### Table of density of states near the Fermi level and work function for films with (11-20) faces

Here are calculated density of states near the Fermi level and work function for 12 films with (11-20) faces. The calculations were done with rev-vdW-DF2 in CP2K. All structures come from an earlier relaxation with r2SCAN.

<table>
<tr><th>crystal</th><th>crystal structure</th><th>film</th><th>DOS within 0.2 eV of the Fermi level (states/eV per atom)</th><th>work function (eV)</th></tr>
<tr><td>Hf3N2(11-20)</td><td>R-3m</td><td>9.6 Å</td><td>0.47</td><td>3.39</td></tr>
<tr><td>Hf2TiCN2(11-20)</td><td>P3m1</td><td>9.5 Å</td><td>0.39</td><td>3.54</td></tr>
<tr><td>LaAlSi2(11-20)</td><td>P-3m1</td><td>8.3 Å</td><td>0.39</td><td>3.63</td></tr>
<tr><td>TaNbC(11-20)</td><td>P3m1</td><td>6.2 Å</td><td>0.93</td><td>3.81</td></tr>
<tr><td>Ta2C(11-20)</td><td>CdI2 type</td><td>7.7 Å</td><td>0.62</td><td>3.89</td></tr>
<tr><td>LaHg2(11-20)</td><td>P6/mmm</td><td>12.5 Å</td><td>0.85</td><td>4.02</td></tr>
<tr><td>Nb2PC(11-20)</td><td>P6_3/mmc</td><td>8.2 Å</td><td>0.63</td><td>4.41</td></tr>
<tr><td>TaNbCN(11-20)</td><td>P3m1</td><td>6.0 Å</td><td>0.63</td><td>4.52</td></tr>
<tr><td>WMoN2(11-20)</td><td>P-6m2</td><td>4.3 Å</td><td>0.64</td><td>4.55</td></tr>
<tr><td>Si3Ge2C(11-20)</td><td>P3m1</td><td>7.3 Å</td><td>0.17</td><td>4.76</td></tr>
<tr><td>TaWN2(11-20)</td><td>P-6m2</td><td>5.8 Å</td><td>0.54</td><td>4.77</td></tr>
<tr><td>MoB2(11-20)</td><td>P6/mmm</td><td>4.5 Å</td><td>0.59</td><td>5.40</td></tr>
</table>

- Density of states near the Fermi level ranges from 0.17 states/eV per atom for Si3Ge2C(11-20) up to 0.93 states/eV per atom for TaNbC(11-20).
- I looked for a link between density of states near the Fermi level and work function here and did not find a clear one.
- Averaged over the 3 crystals that contain niobium, the density of states near the Fermi level is 0.73 states/eV per atom, against 0.52 states/eV per atom for the rest.